Table of outward shift of the neighbours and defect formation energy for molybdenum vacancies

For 9 molybdenum vacancies we give the outward shift of the neighbours and defect formation energy. All values were computed with PBEsol using the unnamed plane-wave code.

```
crystal   crystal structure                                                                                defect  mean outward shift of neighbours (Å)  defect formation energy (eV)
Ti2MoSi2             P4/mbm                                                          Mo vacancy, cell of 39 atoms                                -0.063                         3.013
OsMo3                 Pm-3n                                                          Mo vacancy, cell of 31 atoms                                -0.050                         2.631
GaMo4S8               F-43m                                                          Mo vacancy, cell of 25 atoms                                -0.045                         2.927
Mo3Si5Ge               Fmm2                                  Mo vacancy (next to 1 Ge and 9 Si), cell of 26 atoms                                -0.024                         3.857
MoTe4Br                   –                                                   Mo vacancy, sheet, cell of 35 atoms                                 0.013                         2.399
MoN                P6_3/mmc  Mo vacancy (site 1 of 2), −0.8% biaxial strain in the (0001) plane, cell of 31 atoms                                 0.021                         1.439
W2MoN3                P-6m2                  Mo vacancy, +2% biaxial strain in the (0001) plane, cell of 23 atoms                                 0.023                        -0.916
W3Mo2N5                  Cm                                            Mo vacancy (site 1 of 2), cell of 29 atoms                                 0.028                        -1.096
TaMoN2                  P-6                                            Mo vacancy (site 2 of 3), cell of 35 atoms                                 0.062                        -0.594
```

At 3.857 eV, the defect formation energy of the Mo vacancy in Mo3Si5Ge is the highest in the table. That of the Mo vacancy in W3Mo2N5, -1.096 eV, is the lowest. The outward shift of the neighbours tends to fall as the defect formation energy rises. The Mo vacancy in Mo3Si5Ge and the Mo vacancy in OsMo3 go against this: the Mo vacancy in Mo3Si5Ge has the higher defect formation energy (3.857 eV against 2.631 eV), yet its outward shift of the neighbours is larger (-0.024 Å against -0.050 Å).

The defects are neutral, and their energies are for atoms exchanged with the pure elements.